Volume per atom and formation energy across crystals of space group P3m1 that contain phosphorus

I ran 13 crystals of space group P3m1 that contain phosphorus through UPET at the PET-MAD-S 1.6+D3(BJ) level. The table gives their volume per atom and formation energy. The mean atomic mass follows from the formula alone. The calculations don't give it.

```
crystal     volume per atom (Å³)  formation energy (eV/atom)  mean atomic mass (u)
ScAl2Ga3P6                  21.0                       -0.65                  41.2
Al5GaP6                     20.3                       -0.68                  32.5
AlTlAsP                     24.8                       -0.20                  84.3
CuBiPCl                     25.5                       -0.30                  84.7
Al2GaP3                     20.1                       -0.65                  36.1
Cd2PCl                      27.1                       -0.50                  72.8
Ga7InP8                     20.6                       -0.47                  53.2
GaInP2                      22.6                       -0.39                  61.6
In2AsP                      26.6                       -0.36                  83.9
AlGaInP3                    21.8                       -0.50                  50.7
Ga3InP4                     21.3                       -0.44                  56.0
YGaP2                       25.3                       -0.73                  55.1
In3As2P                     27.1                       -0.36                  87.5
```

Of these crystals, 8 contain gallium. Their mean volume per atom is 21.6 Å³, against 26.2 Å³ for the rest. Crystals with a higher mean atomic mass mostly have a larger volume per atom as well. It's a tendency, not a rule. The trend breaks for CuBiPCl and Cd2PCl. Their mean atomic masses are 84.7 u and 72.8 u, their volumes per atom 25.5 Å³ and 27.1 Å³. So CuBiPCl has the higher mean atomic mass but a smaller volume per atom. GaInP2 does not follow the tendency either, compared with YGaP2. Its mean atomic mass is higher, at 61.6 u against 55.1 u. Its volume per atom is smaller, though, at 22.6 Å³ against 25.3 Å³.